Results for crystals of the NiAs type, lattice parameter a and bulk modulus

Here are the calculated lattice parameter a and bulk modulus for 17 crystals of the NiAs type, obtained with PET-OMat-S in UPET.

| crystal | a (Å) | bulk modulus (GPa) |
|---|---|---|
| NbP | 3.318 | 173.31 |
| MoAs | 3.317 | 170.11 |
| AlAg | 2.946 | 86.20 |
| PtAs | 3.903 | 140.37 |
| AlRh | 2.881 | 162.04 |
| CdSe | 4.077 | 60.37 |
| CoBi | 4.044 | 87.97 |
| PtSb | 4.202 | 118.15 |
| PtBi | 4.414 | 107.08 |
| MgTe | 4.229 | 46.38 |
| ZnCo | 2.605 | 138.12 |
| MoC | 2.916 | 336.39 |
| YSb | 4.365 | 57.36 |
| PdPb | 4.287 | 78.14 |
| CoCu | 2.491 | 170.33 |
| AuSi | 3.874 | 102.94 |
| NbCu | 4.057 | 145.92 |

On the whole, the bulk modulus is lower where the lattice parameter a is larger. An exception is NbCu: its lattice parameter a is larger than that of AlAg (4.057 Å against 2.946 Å), yet its bulk modulus is higher (145.92 GPa against 86.20 GPa). The 3 crystals that contain cobalt have a mean lattice parameter a of 3.047 Å. For the others the mean is 3.770 Å.